### Table of distance to the site's neighbours and change in volume per atom, zirconium-doped crystals that contain platinum

This table covers 7 zirconium-doped crystals that contain platinum. The columns give distance to the site's neighbours and change in volume per atom, calculated with PET-OMat-S in UPET 0.3.1.

```
crystal      crystal structure                      defect  mean distance to neighbours (Å)  change in volume (%)
HfTi2Pt4Sb4              I-42m  Zr-doped, cell of 44 atoms                            2.729                 0.705
PtSi                      Pnma  Zr-doped, cell of 32 atoms                            2.779                 1.581
ScPt3               Cu3Au type  Zr-doped, cell of 32 atoms                            2.836                 0.391
PaPt3                 P6_3/mmc  Zr-doped, cell of 24 atoms                            2.920                -1.564
Nb3Pt                    Pm-3n  Zr-doped, cell of 32 atoms                            3.047                 0.608
SrPt2              cubic Laves  Zr-doped, cell of 24 atoms                            3.225                -1.745
CaPt5                   P6/mmm  Zr-doped, cell of 36 atoms                            3.366                -0.441
```

Zr-doped CaPt5 has the largest distance to the site's neighbours in the table, 3.366 Å. The smallest distance to the site's neighbours belongs to Zr-doped HfTi2Pt4Sb4, with 2.729 Å. Where the distance to the site's neighbours is larger, the change in volume per atom is mostly smaller. Zr-doped PtSi does not follow this. Its distance to the site's neighbours is larger than that of Zr-doped HfTi2Pt4Sb4, 2.779 Å against 2.729 Å. Yet its change in volume per atom is larger: 1.581 % against 0.705 %.